## Point defects in crystals that contain tantalum: density of states near the Fermi level, change in volume per atom and distance to the site's neighbours

For 14 point defects in crystals that contain tantalum, the density of states near the Fermi level, change in volume per atom and distance to the site's neighbours given below were calculated with PBE using CP2K 2026.2.

| crystal | crystal structure | defect | DOS within 0.4 eV of the Fermi level (states/eV per atom) | change in volume (%) | mean distance to neighbours (Å) |
|---|---|---|---|---|---|
| Ta2AsP | Imm2 | 11.1% Si, −1% biaxial strain in the (001) plane | 0.22 | 0.12 | 2.569 |
| Ta4NbC5 | R-3m | 25% Hf | 0.29 | 2.08 | 2.285 |
| TaWMo2 | P2/m | 25% Zr | 0.52 | 1.14 | 2.811 |
| Ta3Cr3W2N4 | P4mm | 12.5% C | 0.37 | 0.37 | 2.181 |
| Ta3NbN4 | Pm | 8.33% Zr | 0.32 | 1.25 | 2.204 |
| Ta3AlC2 | P6_3/mmc | 25% Cd | 0.28 | 1.66 | 3.094 |
| TaSi2C3 | P3m1 | Sb-doped, cell of 24 atoms | 0.32 | 1.54 | 2.207 |
| HfTaPd2Si4 | Pm | 25% Pt, −1% biaxial strain in the (100) plane | 0.37 | 0.00 | 2.601 |
| TaNbC | P2/m | 12.5% Cl, +1% biaxial strain in the (001) plane | 0.43 | 1.83 | 2.372 |
| TaNb3As2P2 | Cm | 16.7% S | 0.28 | -0.17 | 2.561 |
| Ta | bcc | 12.5% Zr | 1.41 | 2.62 | 2.895 |
| Ta3Al5 | P4/mmm | 5% Si | 0.45 | -0.27 | 2.818 |
| TiTaNb2N4 | P3m1 | 6.25% C, +1.5% biaxial strain in the (0001) plane | 0.32 | -0.09 | 2.161 |
| Ta2NbN3 | P-6m2 | S-doped, cell of 24 atoms | 0.11 | 3.60 | 2.350 |

The change in volume per atom of these crystals shows no clear dependence on their density of states near the Fermi level. S-doped Ta2NbN3 has the largest change in volume per atom in the table, at 3.60 %, and Ta3Al5 with 5% Si the smallest, at -0.27 %.